For 8 crystals that contain calcium, the table gives the volumes per atom. These are calculated values, obtained with PBE in Quantum ESPRESSO 7.5. The mean atomic mass is not a result of the calculations. It follows directly from the formula.

| crystal | mean atomic mass (u) | volume per atom (Å³) |
|---|---|---|
| CaLi5 (P6/mmm) | 12.5 | 24.43 |
| CaB6 (Pm-3m) | 15.0 | 10.17 |
| CaLi3 (Cu3Au type) | 15.2 | 27.05 |
| Ca2TiCrO6 (P4/mmm) | 27.6 | 11.23 |
| Ca3Li (Cu3Au type) | 31.8 | 37.57 |
| SrCaF4 (P4/mmm) | 33.9 | 15.33 |
| CaFeCoP2 (I-4m2) | 43.4 | 14.25 |
| CaCu2Ge2 (I4/mmm) | 62.5 | 17.75 |

The volume per atom is largest for Ca3Li, with 37.57 Å³, and smallest for CaB6, with 10.17 Å³. In this table there is no clear relation between the mean atomic mass and the volume per atom. With almost equal mean atomic mass (15.0 u for CaB6, 15.2 u for CaLi3), these two still differ clearly in volume per atom: 10.17 Å³ against 27.05 Å³. The 3 crystals that contain lithium have a mean volume per atom of 29.68 Å³, and the others one of 13.75 Å³.